# Band gap, ionisation energy and electron affinity of films with (11-20) faces

For 8 films with (11-20) faces, we calculated the band gap, ionisation energy and electron affinity with HSE06 as implemented in the unnamed code. All structures were first relaxed with r2SCAN, a method other than the one used here.

| crystal | crystal structure | film | band gap (eV) | ionisation energy (eV) | electron affinity (eV) |
|---|---|---|---|---|---|
| KYS2(11-20) | R-3m | 8.1 Å | 3.50 | 5.30 | 1.8 |
| HgGeS(11-20) | P3m1 | 8.9 Å | 1.06 | 5.33 | 4.3 |
| WO3(11-20) | P6/mmm | 12.4 Å | 1.86 | 8.05 | 6.2 |
| MnNiF6(11-20) | R-3 | 12.4 Å | 0.47 | 9.11 | 8.6 |
| SrCaCu2P2(11-20) | P-3m1 | 6.0 Å | 1.12 | 4.19 | 3.1 |
| NaCoO2(11-20) | R-3m | 10.1 Å | 2.53 | 4.88 | 2.4 |
| AlGa2In2Sb5(11-20) | R3m | 9.0 Å | 1.26 | 4.97 | 3.7 |
| BaHfAs2(11-20) | R-3m | 4.0 Å | 1.62 | 4.19 | 2.6 |

A higher ionisation energy generally goes with a larger electron affinity, although not in every case. KYS2(11-20) and SrCaCu2P2(11-20) run against this tendency. KYS2(11-20) has the higher ionisation energy of the two (5.30 eV against 4.19 eV), yet its electron affinity is smaller (1.8 eV against 3.1 eV).